**Films that contain tin: ionisation energy, surface energy, minimum direct gap and electron affinity**

Calculated values of ionisation energy, surface energy, minimum direct gap and electron affinity for 13 films that contain tin follow. All runs used PBEsol in GPAW 26.7.0.

| crystal | crystal structure | film | ionisation energy (eV) | surface energy (J/m²) | minimum direct gap (eV) | electron affinity (eV) |
|---|---|---|---|---|---|---|
| Mg2Sn(111) | antifluorite | 3.9 Å | 3.70 | 0.57 | 0.829 | 3.310 |
| GeSnTeSe(110) | P4mm | 5.9 Å | 4.22 | 0.18 | 0.869 | 3.436 |
| GeSnN2(010) | Ima2 | 7.7 Å | 4.74 | 1.17 | 1.877 | 3.502 |
| SnPb2TeSe2(010) | Imm2 | 12.4 Å | 4.28 | 0.18 | 0.625 | 3.651 |
| Sn2SeS(100) | Pmn2_1 | 4.1 Å | 4.86 | 0.30 | 0.988 | 4.064 |
| Ge3Sn3Te3SeS2(010) | Cm | 6.2 Å | 4.53 | 0.41 | 0.550 | 4.082 |
| Ge2Sn3C(11-20) | P3m1 | 4.1 Å | 4.55 | 0.51 | 0.625 | 4.141 |
| Ge4Sn2Te3Se3(010) | Cm | 12.5 Å | 4.58 | 0.31 | 0.555 | 4.172 |
| MgSnN2(11-20) | P3m1 | 5.1 Å | 5.19 | 1.49 | 0.333 | 4.856 |
| SnS2(110) | I-42d | 6.1 Å | 6.47 | 0.29 | 1.169 | 5.370 |
| TiSnSe4(110) | Imma | 7.8 Å | 5.72 | 0.30 | 0.244 | 5.473 |
| SnSiO4(100) | P-42_1m | 6.7 Å | 7.72 | 1.09 | 1.938 | 5.779 |
| SnO2(100) | P4_2/mnm | 9.5 Å | 8.09 | 1.30 | 1.610 | 6.484 |

SnO2(100) has the highest ionisation energy in the table (8.09 eV), and Mg2Sn(111) has the lowest (3.70 eV). Crystals with a larger electron affinity mostly have a higher ionisation energy. One exception: Ge3Sn3Te3SeS2(010) has a larger electron affinity than GeSnN2(010) (4.082 eV against 3.502 eV), while its ionisation energy is lower (4.53 eV against 4.74 eV). The ionisation energy averages 4.40 eV over the 4 crystals that contain tellurium and 5.67 eV over all others.